For 10 crystals of three elements, we collect here the mean nearest-neighbour distance, formation energy and density as calculated with PBE using CP2K. Note on the columns: the mean atomic mass is derived from the formula, not from the calculations.

```
crystal   structure  mean nearest-neighbour distance (Å)  formation energy (eV/atom)  density (g/cm³)  mean atomic mass (u)
YScO3          R-3c                                 2.11                       -3.46              4.8                    36
SrSnO3         Pnma                                 2.20                       -2.09              6.0                    51
TaAlS4         Cmmm                                 2.37                       -0.94              4.7                    56
ZrSi4Ge5      I-4m2                                 2.46                        0.16              4.0                    57
GaCuSe2       I-42d                                 2.45                       -0.48              5.3                    73
BaBiO3         C2/m                                 2.31                       -1.78              7.5                    79
Lu4P2O3       P-6m2                                 2.38                       -2.40              8.7                    90
Ge4Te3Se      Pm-3m                                 2.97                       -0.13              5.9                    94
HfRuSe4      P4/mmm                                 2.71                       -0.47              7.8                    99
Hf2SN        P4/mmm                                 2.42                       -1.11             11.7                   101
```

The formation energy and the mean nearest-neighbour distance tend to rise together, with a higher formation energy generally accompanied by a larger mean nearest-neighbour distance. Still, there are departures from the trend, such as BaBiO3 and Lu4P2O3. Here BaBiO3 has the higher formation energy, at -1.78 eV/atom against -2.40 eV/atom, while its mean nearest-neighbour distance is smaller, at 2.31 Å against 2.38 Å. The highest formation energy in the table belongs to ZrSi4Ge5 (0.16 eV/atom), and the lowest to YScO3 (-3.46 eV/atom). With PBE, volumes are usually a little too large, and the densities a little too low as a result.